The following 11 crystals that contain cadmium were calculated with PBE, using SIESTA. For each crystal the table shows the volume per atom, formation energy and minimum direct gap.

```
crystal      structure  volume per atom (Å³)  formation energy (eV/atom)  minimum direct gap (eV)
CsNaCd8P6         Pmmm                 25.78                     -0.1580                    0.167
ZnCd4Te5          Imm2                 35.14                     -0.3863                    0.676
Cd3Te2Se        P6_3mc                 33.57                     -0.4079                    0.379
Cd2TeSe          P-4m2                 33.09                     -0.5011                    0.483
Cd2TeSe         Pmc2_1                 33.12                     -0.5028                    0.547
CdSe       zinc blende                 29.95                     -0.5819                    0.604
CdPtCl6            R-3                 23.06                     -0.8447                    1.297
MgCdS2          P4/mmm                 19.77                     -1.0097                    1.333
Mg3CdS4          Pm-3m                 18.98                     -1.2603                    1.166
CdSiO3             R32                 10.60                     -1.7444                    2.007
Mg3CdO4          Pm-3m                 11.09                     -2.2346                    2.857
```

Looking at the formation energy column, the largest value is -0.1580 eV/atom for CsNaCd8P6 and the smallest is -2.2346 eV/atom for Mg3CdO4. Crystals with a higher formation energy mostly have a smaller minimum direct gap, though this is a tendency and not a strict rule. Compare ZnCd4Te5 with Cd2TeSe (P-4m2). Although ZnCd4Te5 has the higher formation energy (-0.3863 eV/atom versus -0.5011 eV/atom), its minimum direct gap of 0.676 eV is larger than the 0.483 eV of Cd2TeSe (P-4m2). If we separate out the 3 crystals that contain magnesium, their mean formation energy comes to -1.5015 eV/atom, against -0.6409 eV/atom for the rest.